Data on crystals that contain oxygen: effective hole mass, effective electron mass and volume per atom

The values in this table are calculated effective hole mass, effective electron mass and volume per atom for 9 crystals that contain oxygen, obtained with AM05 as implemented in SIESTA. Some of these crystals exist only on paper. Calculations like these do not show whether they can be made.

```
crystal,structure,hole mass (mₑ),electron mass (mₑ),volume per atom (Å³)
MgZn4HgO6,Cm,0.4,0.12,12.8
MgIn2O4,spinel,1.5,0.24,13.2
ScGa3O6,R3,1.9,0.31,10.3
Mg3ZnSi2O8,R-3m,1.4,0.34,9.6
ZrCdO3,R3c,2.2,0.41,13.0
ZrSiGe2O8,P3m1,2.1,0.48,22.5
ZrSiO4,Cmmm,1.7,0.56,10.3
Sc2TaNbO8,Immm,2.0,0.90,11.8
Sc2SeO2,I4/mmm,0.5,3.15,14.5
```

No clear connection between the effective electron mass and the volume per atom appears in these data. At 22.5 Å³, the volume per atom of ZrSiGe2O8 is the largest in the table. The smallest is that of Mg3ZnSi2O8, at 9.6 Å³.